Below are 9 crystals of space group Cmcm. For each one, the table shows the minimum optical phonon frequency and effective electron mass that come out of our r2SCAN calculations in VASP 6.6.1.

```
crystal	min. optical phonon at Γ (cm⁻¹)	electron mass (mₑ)
BiCN2F	-36.30	0.53
CsAuSe	12.66	0.37
CaTeO4	36.64	0.51
CdSO4	41.61	0.44
ThKCuS3	48.34	1.03
CaSO4	61.13	0.52
WO3	71.44	0.38
ScVO4	142.08	1.17
MgSO4	156.95	0.51
```

ScVO4 has the largest effective electron mass in the table, 1.17 mₑ, and CsAuSe has the smallest, 0.37 mₑ. In this table, minimum optical phonon frequency and effective electron mass don't track each other in any clear way. Here we follow the usual convention: the table gives imaginary phonon frequencies as negative values. Where one appears, the structure is not stable in this form.